For 11 crystals with the rock-salt structure we calculated the Drude plasma energy, product of resistivity and mean free path and lattice parameter a with LDA in VASP, and the results are in the table below.

| crystal | Drude plasma energy (eV) | resistivity × mean free path (×10⁻¹⁶ Ω m²) | a (Å) |
|---|---|---|---|
| ScP | 3.36 | 33.0 | 5.21 |
| ZrN | 9.02 | 6.5 | 4.53 |
| ScS | 6.89 | 8.4 | 5.11 |
| LuS | 7.57 | 8.9 | 5.27 |
| TaC | 8.31 | 6.9 | 4.42 |
| YS | 7.09 | 9.5 | 5.42 |
| TiSi | 2.59 | 33.7 | 5.00 |
| ScSb | 3.16 | 34.9 | 5.75 |
| LaS | 5.97 | 10.8 | 5.77 |
| ZrB | 6.85 | 7.1 | 4.84 |
| YSe | 6.63 | 10.3 | 5.65 |

The lattice parameter a ranges from 4.42 Å for TaC up to 5.77 Å for LaS. On the whole, the product of resistivity and mean free path and the lattice parameter a go up together: a larger product of resistivity and mean free path tends to come with a larger lattice parameter a. The trend breaks for TiSi and YS. TiSi has a product of resistivity and mean free path of 33.7 ×10⁻¹⁶ Ω m² and YS one of 9.5 ×10⁻¹⁶ Ω m², yet the lattice parameter a is 5.00 Å for TiSi and 5.42 Å for YS, so smaller for TiSi. ScP and YSe also go against the trend: the product of resistivity and mean free path of ScP is larger (33.0 ×10⁻¹⁶ Ω m² against 10.3 ×10⁻¹⁶ Ω m²), yet its lattice parameter a is smaller (5.21 Å against 5.65 Å). Replacing one element by the next one down its group raises the lattice parameter a each time (ScS 5.11 Å, YS 5.42 Å, LaS 5.77 Å).